Calculated maximum shift of a host atom and gap between filled and empty levels of oxygen interstitials in crystals that contain oxygen

For 17 oxygen interstitials in crystals that contain oxygen, the maximum shift of a host atom and gap between filled and empty levels were calculated with PBEsol using VASP, and the results are given below.

| crystal | crystal structure | defect | max. shift of a host atom (Å) | gap between filled and empty levels (eV) |
|---|---|---|---|---|
| CuCrO2 | C2/m | O interstitial, cell of 33 atoms | 0.221 | 0.00 |
| ZrTiO4 | I4_1/a | O interstitial, cell of 25 atoms | 0.486 | 2.81 |
| SiGeSn2O8 | Cmm2 | O interstitial, cell of 25 atoms | 0.527 | 1.69 |
| Zn3CdO4 | Amm2 | O interstitial, cell of 33 atoms | 0.568 | 0.48 |
| Si2GeSnO8 | Cmm2 | O interstitial, cell of 25 atoms | 0.622 | 2.67 |
| ZrHf2TiO8 | P-42m | O interstitial, cell of 25 atoms | 0.651 | 3.12 |
| ZrHfO4 | I4_1/a | O interstitial, cell of 25 atoms | 0.652 | 4.01 |
| ZrHf3O8 | Pmm2 | O interstitial, cell of 25 atoms | 0.664 | 4.11 |
| MgZnCdO3 | P2_1/m | O interstitial, cell of 25 atoms | 0.684 | 1.06 |
| BaTiO3 | Pm | O interstitial, cell of 31 atoms | 0.688 | 2.01 |
| Si3SnO8 | Cmmm | O interstitial, cell of 25 atoms | 0.699 | 3.45 |
| CaIn2O4 | spinel | O interstitial, cell of 29 atoms | 0.701 | 1.76 |
| AlGa3O6 | R3 | O interstitial, cell of 41 atoms | 0.719 | 2.76 |
| Ta2O5 | C2/c | O interstitial, cell of 29 atoms | 0.723 | 2.83 |
| HfZnO3 | R32 | O interstitial, cell of 41 atoms | 0.731 | 3.43 |
| Hf3TiO8 | I-42m | O interstitial, cell of 25 atoms | 0.796 | 3.09 |
| InBiO3 | R32 | O interstitial, cell of 31 atoms | 1.322 | 0.08 |

Here the gap between filled and empty levels shows no consistent relation to the maximum shift of a host atom.